The mean nearest-neighbour distance and density shown below were computed for 15 crystals of space group Fm-3m using PET-OMat-S in UPET. The mean atomic mass is not a result of the calculations but follows directly from the chemical formula.

```
crystal     mean nearest-neighbour distance (Å)  density (g/cm³)  mean atomic mass (u)
Cd7Ag                                     3.135              8.5                   112
Cs2CaZnBr6                                2.943              4.1                    85
V3W                                       2.636              9.9                    84
La2TiAlSe6                                2.670              5.6                    83
FeNi6Pt                                   2.542             10.8                    75
Sr2GaBiO6                                 2.181              6.6                    55
Cr3Fe                                     2.460              7.7                    53
Sr2FeWO6                                  2.136              6.6                    51
Sr2CrReO6                                 2.140              6.8                    51
BaCaTi2O6                                 2.147              4.9                    37
MnCo6O8                                   2.046              5.7                    36
Ca2ZrFeO6                                 2.117              4.3                    32
MgZnAg2H6                                 1.978              5.0                    31
Mg2OsH6                                   1.844              5.5                    27
Li3Ga                                     2.749              2.4                    23
```

Of all entries, Cd7Ag shows the largest mean nearest-neighbour distance and Mg2OsH6 the smallest. On the whole, the mean nearest-neighbour distance is larger where the mean atomic mass is higher, although the trend is not strict. Among the departures from this tendency is Sr2FeWO6. Its mean atomic mass of 51 u exceeds the 23 u of Li3Ga, whereas its mean nearest-neighbour distance (2.136 Å) is smaller than the 2.749 Å found for Li3Ga.